Manganese-doped crystals: maximum atomic spin moment and density of states near the Fermi level

In the following table, 9 manganese-doped crystals are compared by their maximum atomic spin moment and density of states near the Fermi level. These values come from calculations with PBE in GPAW.

```
crystal	crystal structure	defect	max. spin moment of an atom (μB)	DOS within 0.4 eV of the Fermi level (states/eV per atom)
AlMo3	Pm-3n	Mn-doped, cell of 32 atoms	2.71	0.54
Fe	bcc	Mn-doped, cell of 32 atoms	2.41	0.94
MoN	P6_3/mmc	Mn-doped, cell of 32 atoms	2.90	0.46
Hf2TiC3	P-3m1	Mn-doped, cell of 24 atoms	2.45	0.17
Si3Ge4Sn	P3m1	Mn-doped, cell of 32 atoms	3.28	0.15
Al4CuRh	I422	Mn-doped, cell of 24 atoms	1.89	0.46
Si	I4_1/amd	Mn-doped, cell of 32 atoms	2.59	0.38
CoRu2Sn	Heusler	Mn-doped, cell of 32 atoms	3.08	1.32
Ti3SeS2	P-6m2	Mn-doped, cell of 24 atoms	3.26	0.44
```

The highest density of states near the Fermi level is found for Mn-doped CoRu2Sn and the lowest for Mn-doped Si3Ge4Sn, with values of 1.32 states/eV per atom and 0.15 states/eV per atom. In this table, there is no clear relation between the density of states near the Fermi level and the maximum atomic spin moment.